We calculated the band gaps of 6 crystals that contain beryllium. The method was PBE+D3(BJ), and the program was Quantum ESPRESSO. The results fill the table below. The atom positions and cell shapes come from an earlier relaxation with PBE. Unlike the other values, the mean atomic mass is fixed by the formula alone.

| crystal | mean atomic mass (u) | band gap (eV) |
|---|---|---|
| ZnBeS2 (P3m1) | 35 | 3.10 |
| K4BeP2 (R-3m) | 32 | 1.13 |
| MgBeO2 (Cm) | 16 | 4.36 |
| BeCdSeS (P3m1) | 58 | 1.01 |
| Be4Se3S (P-43m) | 38 | 2.60 |
| BeO (wurtzite) | 13 | 7.47 |

At the top for band gap stands BeO, with 7.47 eV. At the bottom stands BeCdSeS, with 1.01 eV. The band gap and the mean atomic mass tend to move in opposite directions. Where the band gap is larger, the mean atomic mass is usually lower. ZnBeS2 and K4BeP2 go against the trend. The band gap is 3.10 eV for ZnBeS2 and 1.13 eV for K4BeP2. But the mean atomic mass is 35 u for ZnBeS2 and 32 u for K4BeP2, so it is higher for ZnBeS2.